### Data on point defects in crystals that contain oxygen: maximum shift of a host atom, outward shift of the neighbours and maximum atomic spin moment

For each of 15 point defects in crystals that contain oxygen, the table gives the maximum shift of a host atom, outward shift of the neighbours and maximum atomic spin moment as calculated with PBE in VASP 6.6.1.

| crystal | crystal structure | defect | max. shift of a host atom (Å) | mean outward shift of neighbours (Å) | max. spin moment of an atom (μB) |
|---|---|---|---|---|---|
| Ge3SnO8 | Cmmm | Ge vacancy (site 1 of 2), cell of 23 atoms | 0.130 | 0.097 | 0.57 |
| KNbO3 | R3m | K vacancy, cell of 34 atoms | 0.043 | 0.024 | 0.05 |
| ZrHf2MoO8 | Amm2 | O vacancy (site 2 of 6), cell of 23 atoms | 0.533 | -0.106 | 1.68 |
| RbLaO2 | R-3m | Rb vacancy, cell of 27 atoms | 0.105 | 0.103 | 0.08 |
| HfTiO4 | Pmma | Hf vacancy, cell of 23 atoms | 1.513 | -0.072 | 0.39 |
| MgCr2O4 | I4_1/amd | Cr-on-Mg antisite, cell of 28 atoms | 0.056 | -0.002 | 3.34 |
| Zn2GeSnO6 | R3 | Zn-on-Sn antisite, cell of 40 atoms | 0.321 | 0.042 | 0.16 |
| GeFe2O4 | spinel | Fe vacancy, cell of 27 atoms | 0.220 | 0.097 | 3.76 |
| ScGaCu2O4 | P-3m1 | Sc vacancy, cell of 31 atoms | 0.166 | 0.166 | 0.21 |
| Mg6CdFeO8 | P4/mmm | O vacancy (next to 6 Mg), cell of 31 atoms | 0.039 | 0.035 | 3.53 |
| Al2O3 | R-3 | Al vacancy (site 2 of 3), cell of 39 atoms | 0.320 | 0.126 | 0.26 |
| NaLiNb2O6 | R3 | Nb-on-Li antisite, cell of 40 atoms | 0.270 | -0.124 | 0.00 |
| ZrP2H2O6 | – | P vacancy, sheet, cell of 32 atoms | 1.584 | -0.474 | 0.41 |
| BiFeO3 | R3c | O vacancy, cell of 29 atoms | 0.203 | 0.027 | 3.71 |
| Al3GaO6 | R3 | Ga vacancy, cell of 39 atoms | 0.237 | 0.133 | 0.41 |

At 3.76 μB, the maximum atomic spin moment of the Fe vacancy in GeFe2O4 is the largest in the table. The maximum atomic spin moment of the Nb-on-Li antisite in NaLiNb2O6, at 0.00 μB, is the smallest. Within this set of crystals, the maximum atomic spin moment cannot be read off from the maximum shift of a host atom. Of the crystals listed, 3 contain iron. Their mean maximum atomic spin moment is 3.67 μB, compared with 0.63 μB for the others.